Here we compare 12 crystals of space group R3. For each one the table gives the density and effective electron mass. The values come from PBE calculations in GPAW 26.7.0.

```
crystal	density (g/cm³)	electron mass (mₑ)
LaAl2BiO6	7.321	0.388
NaLiTaNbO6	5.648	1.189
Hf2MnZnO6	7.807	0.481
ZnCdSiGeO6	5.854	0.241
Al2Te3	4.435	0.158
TaNbAg2O6	7.769	0.883
ZrTiMn2O6	4.900	2.251
Sc3InO6	4.707	0.596
Hf3Si3N8	7.275	0.915
LuYAl2O6	6.576	0.436
Cd2GeSnO6	7.226	0.162
NaLiNbSbS6	2.855	0.347
```

In this table the density and the effective electron mass show no clear relation. NaLiNbSbS6 shows the lowest density, 2.855 g/cm³. Hf2MnZnO6 shows the highest, 7.807 g/cm³. The mean density is 6.423 g/cm³ for the 9 crystals that contain oxygen and 4.855 g/cm³ for all others. Not every crystal here is known to be makeable. These calculations do not settle that, and some crystals exist only on paper.